This table gathers the ionisation energy, band gap and electron affinity of 6 sheets that contain arsenic, all computed at the r2SCAN+rVV10 level with VASP 6.6.1. Relaxation of the crystal structures preceded these calculations and was carried out with r2SCAN+D3(BJ).

| crystal | form | ionisation energy (eV) | band gap (eV) | electron affinity (eV) |
|---|---|---|---|---|
| As2O3 | single layer | 6.29 | 4.461 | 1.829 |
| SbAsO4 | 2 layers | 6.73 | 3.925 | 2.802 |
| SbAsI6 | single layer | 6.23 | 2.273 | 3.961 |
| B2AsN | 2 layers | 5.52 | 1.811 | 3.708 |
| Ge3As2P | 2 layers | 5.19 | 1.219 | 3.970 |
| As2Se3 | single layer | 5.22 | 0.853 | 4.367 |

Broadly speaking, band gap and electron affinity move in opposite directions in this table. The tendency does not hold everywhere. For SbAsI6, the band gap is 2.273 eV, above the 1.811 eV of B2AsN, but the electron affinity of SbAsI6, 3.961 eV, is larger than that of B2AsN, 3.708 eV. Among these crystals, As2O3 has the largest band gap, at 4.461 eV, and As2Se3 the smallest, at 0.853 eV.